On the ionisation energy, band gap and electron affinity of films that contain oxygen

For 20 films that contain oxygen, ionisation energy, band gap and electron affinity were calculated with PBE+D3(BJ) in VASP and are tabulated below. Prior to these runs, each structure was relaxed with PBE.

| crystal | crystal structure | film | ionisation energy (eV) | band gap (eV) | electron affinity (eV) |
|---|---|---|---|---|---|
| LaAlO3(100) | I4/mcm | 8.1 Å | 6.08 | 3.67 | 2.4 |
| AlPO4(100) | I-4 | 10.2 Å | 8.38 | 3.80 | 4.6 |
| MgZn2O3(11-20) | P3m1 | 4.9 Å | 5.65 | 1.91 | 3.7 |
| MgZnO2(10-10) | R-3m | 3.5 Å | 5.45 | 1.38 | 4.1 |
| SiGeO4(100) | P-42_1m | 8.7 Å | 8.38 | 2.90 | 5.5 |
| NaAgO(110) | half-Heusler | 6.0 Å | 3.96 | 0.46 | 3.5 |
| SnO2(100) | rutile | 4.8 Å | 8.03 | 1.77 | 6.3 |
| Ga2O3(0001) | R-3c | 9.1 Å | 6.85 | 2.62 | 4.2 |
| Sn3PbO8(010) | Cmmm | 10.4 Å | 7.21 | 0.24 | 7.0 |
| GeSnO4(001) | P2/c | 10.1 Å | 7.37 | 0.73 | 6.6 |
| RbLaO2(11-20) | R-3m | 7.5 Å | 3.22 | 2.07 | 1.1 |
| AlInO3(001) | C2/m | 11.7 Å | 6.32 | 0.89 | 5.4 |
| Si4SeO7(110) | – | 12 Å, Se at the surface | 6.56 | 2.67 | 3.9 |
| SiO2(001) | rutile | 4.0 Å | 7.01 | 1.93 | 5.1 |
| Al2O3(11-20) | R-3c | 9.6 Å | 6.94 | 3.22 | 3.7 |
| Ge2N2O(010) | Cmc2_1 | 5.8 Å | 6.40 | 1.42 | 5.0 |
| LaAgSO(100) | P4/nmm | 16.4 Å | 4.01 | 1.12 | 2.9 |
| BaMgAg2O4(001) | – | 9 Å, Mg at the surface | 5.09 | 0.55 | 4.5 |
| MgO(110) | rock salt | 4.5 Å | 4.45 | 1.22 | 3.2 |
| Cs2O(11-20) | R-3m | 6.4 Å | 2.26 | 0.63 | 1.6 |

Averaged over the 3 crystals that contain silver, the ionisation energy is 4.35 eV. For the rest it is 6.27 eV. A larger electron affinity mostly goes with a higher ionisation energy. This does not hold for BaMgAg2O4(001) and Al2O3(11-20). Although BaMgAg2O4(001) has the larger electron affinity (4.5 eV against 3.7 eV), its ionisation energy of 5.09 eV is lower than the 6.94 eV of Al2O3(11-20). Likewise, Sn3PbO8(010) has a larger electron affinity than AlPO4(100) (7.0 eV versus 4.6 eV) but a lower ionisation energy (7.21 eV versus 8.38 eV).